**Crystals that contain arsenic compared by minimum direct gaps**

For 9 crystals that contain arsenic, the table gives minimum direct gaps. Everything in it was computed with HSE06+D3(BJ) in VASP. The structures themselves come from an earlier relaxation with PBEsol, not with the method used here. The mean atomic mass column comes straight from the formula, not from the calculations.

```
crystal             minimum direct gap (eV)  mean atomic mass (u)
BAsO4 (I-4)                            6.78                    25
AlAs (wurtzite)                        2.53                    51
Mg3As2 (Pn-3m)                         1.54                    45
Al3InSbAs3 (Ima2)                      1.38                    68
Al2Ga3InAs6 (P3m1)                     1.11                    69
AlInSbAs (Pmm2)                        0.89                    85
In5SbAs2P2 (I-4m2)                     0.59                    91
InAs (wurtzite)                        0.51                    95
CdGeAs2 (I-42d)                        0.51                    84
```

There is a general tendency for the minimum direct gap to be smaller where the mean atomic mass is higher, with some exceptions. One exception is In5SbAs2P2 compared with CdGeAs2: the mean atomic mass of In5SbAs2P2 is higher (91 u against 84 u), but its minimum direct gap is larger, at 0.59 eV against 0.51 eV. Averaged over the 5 crystals that contain indium, the minimum direct gap is 0.90 eV, compared with 2.84 eV for the others.